## A table of shear modulus, bulk modulus and density for crystals of space group C2/m

The table below lists the shear modulus, bulk modulus and density of 14 crystals of space group C2/m, all calculated with PBE in the unnamed code.

| crystal | shear modulus (GPa) | bulk modulus (GPa) | density (g/cm³) |
|---|---|---|---|
| Zr2PtSnS8 | 22.8 | 36.5 | 4.479 |
| Zn2Cd2SiGeS8 | 23.5 | 70.3 | 4.148 |
| V2Mn2O7 | 34.6 | 100.3 | 3.874 |
| YSc4N5 | 141.8 | 185.6 | 4.626 |
| YSc4AlN6 | 134.3 | 189.1 | 4.520 |
| Sc4InN5 | 130.3 | 189.8 | 5.135 |
| W3Si4Ge2 | 170.0 | 201.4 | 10.473 |
| Sc4AlN5 | 148.1 | 202.9 | 4.207 |
| Nb2V2WMo | 77.5 | 211.1 | 9.611 |
| AlGa6N7 | 146.5 | 215.7 | 6.755 |
| NbVW2 | 72.2 | 236.8 | 13.358 |
| TiNb2N3 | 154.9 | 296.0 | 7.336 |
| Ta4NbC5 | 214.9 | 319.1 | 12.971 |
| NbMo3N4 | 207.4 | 338.2 | 8.829 |

- The density is highest for NbVW2 (13.358 g/cm³) and lowest for V2Mn2O7 (3.874 g/cm³).
- Crystals with a higher density tend to have a higher bulk modulus as well, although the trend is not strict.
- Not every pair follows this pattern. Compare YSc4N5 and Sc4AlN5: YSc4N5 has the higher density, 4.626 g/cm³ to 4.207 g/cm³, and still its bulk modulus, 185.6 GPa, is lower than the 202.9 GPa of Sc4AlN5.
- Another exception is found with W3Si4Ge2 and AlGa6N7. W3Si4Ge2 has the higher density of the two (10.473 g/cm³ against 6.755 g/cm³), yet its bulk modulus is lower than that of AlGa6N7 (201.4 GPa against 215.7 GPa).
- It helps to split the table in two. Of the crystals, 3 contain tungsten, and their mean density is 11.147 g/cm³, whereas the other crystals have a mean of 6.080 g/cm³.